Computed volume per atom and density of states near the Fermi level of crystals of space group R-3m

The following data cover 14 crystals of space group R-3m. For each, the table gives the volume per atom and density of states near the Fermi level, calculated with r2SCAN+rVV10 in the unnamed code.

```
crystal,volume per atom (Å³),DOS within 0.2 eV of the Fermi level (states/eV per atom)
Cu,11.29,0.292
CoNiSi4,12.59,0.165
FeNiSi4,12.68,0.386
Nb2Co3Mo,13.46,0.994
Nb2Fe3Mo,13.52,1.240
CoPtSi4,14.04,0.176
Al4CoIr2,14.18,0.512
Nb2GaC,14.49,0.429
Pd,14.75,2.153
Hf2GaC,15.98,0.251
InAg,20.25,0.315
GeSb2S4,22.66,0.364
In4Te3,29.98,0.454
Bi,35.45,0.067
```

In this table the density of states near the Fermi level and the volume per atom show no clear relation to each other. Among these crystals the volume per atom is largest for Bi and smallest for Cu, with values of 35.45 Å³ and 11.29 Å³.